## Computed volume per atom and band gap for crystals of space group Cm

The table lists the calculated volume per atom and band gap of 6 crystals of space group Cm, obtained at the r2SCAN level with the unnamed plane-wave code.

| crystal | volume per atom (Å³) | band gap (eV) |
|---|---|---|
| Ga2AsP | 21.45 | 1.603 |
| Ta3Nb3C2N4 | 10.77 | 0.000 |
| YAlInN3 | 14.35 | 2.456 |
| SiGe2Pb | 25.96 | 0.000 |
| Sc2AlGaO6 | 10.97 | 3.440 |
| Ga6PN5 | 13.13 | 0.800 |

Knowing the band gap of a crystal here said little about its volume per atom.